Calculations with LDA in CP2K gave the mean nearest-neighbour distance, density and formation energy of 13 crystals of space group R3m, which are collected in the table. Mean atomic masses follow from the formulas alone and are not part of the computed results.

| crystal | mean nearest-neighbour distance (Å) | mean atomic mass (u) | density (g/cm³) | formation energy (eV/atom) |
|---|---|---|---|---|
| Al3Ga2Sb2P3 | 2.401 | 55.68 | 4.0 | −0.32 |
| CdZnS2 | 2.352 | 60.48 | 4.7 | −0.77 |
| Ga3Sb2P5 | 2.408 | 60.76 | 4.8 | −0.13 |
| InSb3S6 | 2.658 | 67.25 | 5.0 | −0.41 |
| Al2Ga3AsN4 | 1.961 | 39.41 | 5.1 | −0.85 |
| Ga2TeSe | 2.481 | 86.50 | 5.5 | −0.42 |
| Ga3In2SbAs4 | 2.507 | 86.03 | 5.6 | −0.19 |
| In7SbAs5P | 2.612 | 95.08 | 5.6 | −0.18 |
| GaBAsN | 1.780 | 42.37 | 5.7 | −0.43 |
| Ga4InSb5 | 2.637 | 100.25 | 5.7 | −0.12 |
| SbAsSe3 | 2.721 | 86.72 | 6.1 | −0.17 |
| HgCdTe2 | 2.797 | 142.05 | 7.0 | −0.26 |
| HgCdSe2 | 2.621 | 117.74 | 7.0 | −0.36 |

In general, the mean atomic mass is higher where the density is higher. An exception is found in GaBAsN and InSb3S6: the density of GaBAsN is higher (5.7 g/cm³ against 5.0 g/cm³), but its mean atomic mass of 42.37 u is lower than the 67.25 u of InSb3S6. Comparing InSb3S6 with GaBAsN: the mean atomic mass is higher for InSb3S6, but so is the volume per atom, 22.37 Å³ against 12.42 Å³. With density given by mass over volume per atom, the greater volume makes InSb3S6 the less dense of the two. With a density of 5.6 g/cm³, In7SbAs5P is close to GaBAsN (5.7 g/cm³). The mean atomic mass of the two is nonetheless quite different, 95.08 u for In7SbAs5P and 42.37 u for GaBAsN. Averaged over the 3 crystals that contain phosphorus, the density is 4.8 g/cm³, against 5.7 g/cm³ for the remaining crystals.